## Maximum zone-centre phonon frequency without LO shift and transverse speed of sound of crystals of space group I-4 from calculation

Below are 8 crystals of space group I-4. Their maximum zone-centre phonon frequency without LO shift and transverse speed of sound come from PET-OMAD-S calculations carried out in UPET. Calculations of this kind do not show whether all of these crystals can be made. Some of them exist only on paper.

```
crystal     max. phonon at Γ, no LO shift (cm⁻¹)  transverse speed of sound (km/s)
MgAl2GeN4                                 703.96                               5.1
BPS4                                      678.21                               3.5
Cd2SiSnP4                                 449.39                               2.7
AlGaAg2S4                                 420.35                               2.1
Al2CdSe4                                  367.35                               2.1
AlGaAg2Se4                                337.89                               1.6
Zn2SiSnBi4                                281.89                               1.5
Ga2HgSe4                                  250.38                               1.8
```

MgAl2GeN4 has the highest maximum zone-centre phonon frequency without LO shift in the table, 703.96 cm⁻¹, and Ga2HgSe4 the lowest, 250.38 cm⁻¹. Crystals with a higher maximum zone-centre phonon frequency without LO shift mostly have a higher transverse speed of sound as well. For AlGaAg2Se4 and Ga2HgSe4, the maximum zone-centre phonon frequency without LO shift is 337.89 cm⁻¹ and 250.38 cm⁻¹, and the transverse speed of sound is 1.6 km/s and 1.8 km/s. Here the crystal with the higher maximum zone-centre phonon frequency without LO shift has the lower transverse speed of sound, against the tendency. Of the crystals listed, 3 contain selenium. Their mean maximum zone-centre phonon frequency without LO shift is 318.54 cm⁻¹, compared with 506.76 cm⁻¹ for the others.